## Table of electron affinity, band gap and ionisation energy for films with (001) faces

The table below lists the electron affinity, band gap and ionisation energy of 10 films with (001) faces, as I calculated them with PBE+D3(BJ) in Quantum ESPRESSO. For the structures I relied on a prior relaxation with PBEsol.

```
crystal         crystal structure                     film  electron affinity (eV)  band gap (eV)  ionisation energy (eV)
RbCl(001)               rock salt                    9.8 Å                    1.21           4.81                     6.0
Na2Li3Br5(001)                  –  14 Å, Na at the surface                    1.39           4.70                     6.1
LiBr(001)                       –  14 Å, Li at the surface                    1.58           4.98                     6.6
RbSO2F(001)                P2_1/m                   20.4 Å                    2.21           4.07                     6.3
Zn3SbP5(001)                    –  14 Å, Sb at the surface                    3.09           1.27                     4.4
ZnP2(001)                       –   14 Å, P at the surface                    3.52           1.51                     5.0
Li3Ag2Br5(001)                  –  14 Å, Ag at the surface                    3.73           1.11                     4.8
Li3Cu2Br5(001)                  –  14 Å, Cu at the surface                    3.96           0.81                     4.8
SiO2(001)                  rutile                    6.7 Å                    4.33           2.46                     6.8
SiGeO4(001)               P-42_1m                   16.7 Å                    5.21           1.10                     6.3
```

In this table the largest band gap belongs to LiBr(001), with 4.98 eV, and the smallest band gap to Li3Cu2Br5(001), with 0.81 eV. The electron affinity and the band gap tend to move in opposite directions, with some exceptions. I note SiO2(001) and Zn3SbP5(001) as one departure from the rule. The electron affinity of SiO2(001) (4.33 eV) is larger than that of Zn3SbP5(001) (3.09 eV), and still its band gap, 2.46 eV, is larger than 1.27 eV.